**Calculated values of effective hole mass and mean nearest-neighbour distance for crystals of three elements**

For 12 crystals of three elements, I calculated the effective hole mass and mean nearest-neighbour distance with rSCAN as implemented in VASP 6.6.1. The results are collected in the following table.

| crystal | hole mass (mₑ) | mean nearest-neighbour distance (Å) |
|---|---|---|
| TlPbI3 (cubic perovskite) | 0.14 | 3.39 |
| LiGaTe2 (I-42d) | 0.38 | 2.67 |
| LiAlTe2 (I-42d) | 0.46 | 2.66 |
| Ba4SrO5 (I4/m) | 0.99 | 2.66 |
| HfPtGe (half-Heusler) | 0.31 | 2.65 |
| MgZnSe2 (P3m1) | 0.41 | 2.48 |
| RbTaN2 (R-3m) | 0.36 | 2.32 |
| LiBiO3 (R-3) | 3.04 | 2.10 |
| ScInO3 (C2/m) | 2.73 | 2.05 |
| Al2Si2O7 (Fd-3m) | 1.45 | 1.80 |
| SnSiO4 (C2) | 1.94 | 1.75 |
| KClO3 (P2_1/m) | 6.50 | 1.74 |

There is a general tendency for the mean nearest-neighbour distance to be smaller when the effective hole mass is larger. The tendency does not hold for Ba4SrO5 and RbTaN2. The effective hole mass of Ba4SrO5 is larger (0.99 mₑ, against 0.36 mₑ for RbTaN2). Its mean nearest-neighbour distance is larger (2.66 Å, against 2.32 Å).

Another exception concerns LiGaTe2 and HfPtGe. Although the effective hole mass of LiGaTe2 is larger (0.38 mₑ compared with 0.31 mₑ), its mean nearest-neighbour distance (2.67 Å) is larger than that of HfPtGe (2.65 Å). The 6 crystals that contain oxygen have a mean effective hole mass of 2.77 mₑ, compared with 0.34 mₑ for the others.